### Calculated band gap and effective hole mass of crystals that contain silicon

Below are 12 crystals that contain silicon with their band gap and effective hole mass, as calculated in VASP with LDA. We relaxed the structures with r2SCAN first and then ran the calculations on them. Unlike the other columns, the mean atomic mass needs no calculation beyond the formula.

| crystal | structure | band gap (eV) | hole mass (mₑ) | mean atomic mass (u) |
|---|---|---|---|---|
| ZrSiC2 | P3m1 | 0.83 | 1.1 | 35.8 |
| SiGeSn4O8 | P3m1 | 1.28 | 0.9 | 50.3 |
| Si7SnC8 | Cm | 1.59 | 0.7 | 25.7 |
| Hf3Si3N8 | R3 | 2.63 | 1.8 | 52.3 |
| MgCdSi2P4 | I-4 | 1.36 | 0.3 | 39.6 |
| Mg2SiGeO6 | R3 | 4.82 | 2.1 | 24.5 |
| Cd2SiSnP4 | I-4 | 0.99 | 0.2 | 61.9 |
| TiSiGe2O8 | Pmmn | 1.52 | 1.4 | 29.1 |
| TiSi2GeO8 | Immm | 1.48 | 1.5 | 25.4 |
| ScGaSiGeO7 | P1 | 3.88 | 2.9 | 29.8 |
| ZrSiC2 | R3m | 0.94 | 0.8 | 35.8 |
| K3SiH7 | P4/mbm | 2.68 | 1.8 | 13.9 |

The largest effective hole mass in the table belongs to ScGaSiGeO7 (2.9 mₑ), the smallest effective hole mass to Cd2SiSnP4 (0.2 mₑ). There is a rough trend that the band gap is larger where the effective hole mass is larger. The trend breaks for ZrSiC2 (P3m1) and MgCdSi2P4. ZrSiC2 (P3m1) has an effective hole mass of 1.1 mₑ and MgCdSi2P4 one of 0.3 mₑ, yet the band gap is 0.83 eV for ZrSiC2 (P3m1) and 1.36 eV for MgCdSi2P4, so smaller for ZrSiC2 (P3m1). Crystals that contain tin (3 of them) have a mean effective hole mass of 0.6 mₑ, compared with 1.5 mₑ for the others.

The band gaps from LDA typically fall short of the measured ones.